Calculated electron affinity, ionisation energy and minimum direct gap of films that contain oxygen

Below are the electron affinity, ionisation energy and minimum direct gap of 16 films that contain oxygen. All values were calculated with WC in SIESTA. The structures had been relaxed beforehand with PBE.

| crystal | crystal structure | film | electron affinity (eV) | ionisation energy (eV) | minimum direct gap (eV) |
|---|---|---|---|---|---|
| KCaCO3F(11-20) | P-6m2 | 7.7 Å | 1.2 | 5.4 | 4.22 |
| LaClO(100) | P4/nmm | 8.3 Å | 1.5 | 5.8 | 4.45 |
| NaNbO3(10-11) | R-3 | 17.9 Å | 2.6 | 6.3 | 3.88 |
| Mg2ZnO3(001) | Immm | 9.1 Å | 2.7 | 4.2 | 1.46 |
| Mg3ZnO4(11-20) | P3m1 | 4.9 Å | 2.8 | 5.2 | 2.36 |
| Ba2ZnMoO6(110) | Fm-3m | 11.6 Å | 3.4 | 5.3 | 1.89 |
| Bi4PClO4(010) | C2/m | 7.8 Å | 3.5 | 4.5 | 1.06 |
| LiNbO3(11-20) | R3c | 10.4 Å | 3.6 | 6.6 | 3.03 |
| Sr2TiSnO6(100) | I4/m | 8.5 Å | 3.6 | 6.0 | 2.34 |
| Li2TaNbO6(11-20) | R-3 | 10.4 Å | 3.7 | 6.8 | 3.11 |
| Mg2ZnCdO4(010) | Cm | 8.4 Å | 3.8 | 5.5 | 1.63 |
| In2WO6(001) | P4_2/mnm | 4.8 Å | 4.3 | 5.0 | 0.81 |
| In2CO(11-20) | R3m | 3.7 Å | 4.5 | 5.0 | 1.15 |
| GaInO3(0001) | R-3 | 9.5 Å | 4.6 | 6.3 | 1.72 |
| Ge2N2O(010) | Cmc2_1 | 5.8 Å | 5.0 | 6.4 | 1.40 |
| LaNbSi2O8(100) | I-4m2 | 3.5 Å | 5.5 | 6.6 | 1.14 |

- Of all entries, the minimum direct gap was largest for LaClO(100) (4.45 eV) and smallest for In2WO6(001) (0.81 eV).
- Crystals with a larger electron affinity mostly had a smaller minimum direct gap.
- A counterexample was Li2TaNbO6(11-20) compared with Mg2ZnO3(001). Its electron affinity of 3.7 eV exceeded the 2.7 eV of Mg2ZnO3(001), but its minimum direct gap of 3.11 eV was larger than the 1.46 eV of Mg2ZnO3(001).
- Another pair that did not follow the tendency was GaInO3(0001) and Bi4PClO4(010). GaInO3(0001) had the larger electron affinity (4.6 eV versus 3.5 eV), but its minimum direct gap was larger, at 1.72 eV against 1.06 eV.
- The mean minimum direct gap was 1.23 eV for the 3 crystals that contain indium, against 2.46 eV for the rest.